Band gap, volume per atom and lattice parameter c across a set of crystals of space group I-4

For 9 crystals of space group I-4, we collect here the band gap, volume per atom and lattice parameter c as calculated with PBE0 using VASP 6.6.1. The mean atomic mass is not a calculated result but follows directly from the chemical formula.

| crystal | band gap (eV) | volume per atom (Å³) | mean atomic mass (u) | c (Å) |
|---|---|---|---|---|
| Al2CuAgTe4 | 2.71 | 29.116 | 91.97 | 12.09 |
| CdAgAuSiSe4 | 1.60 | 25.547 | 95.15 | 11.97 |
| LiCdAgSiSe4 | 2.78 | 24.818 | 71.40 | 11.87 |
| CdCuAgSiSe4 | 2.05 | 24.170 | 78.47 | 11.41 |
| Ga2CuAgSe4 | 1.97 | 23.486 | 78.34 | 11.12 |
| GaInCu2Se4 | 1.74 | 23.425 | 78.44 | 11.41 |
| Na2AlBSe4 | 4.35 | 22.917 | 49.96 | 8.82 |
| AlAg2BSe4 | 3.05 | 21.837 | 71.18 | 10.15 |
| AlAu2BSe4 | 1.97 | 21.420 | 93.45 | 10.45 |

Of all entries, Al2CuAgTe4 shows the largest volume per atom, 29.116 Å³, and AlAu2BSe4 the smallest, 21.420 Å³. Looking down the table, the crystals with a larger volume per atom mostly show a larger lattice parameter c as well. Na2AlBSe4 does not fit this tendency: its volume per atom is larger than that of AlAu2BSe4 (22.917 Å³ against 21.420 Å³), yet its lattice parameter c is smaller (8.82 Å against 10.45 Å).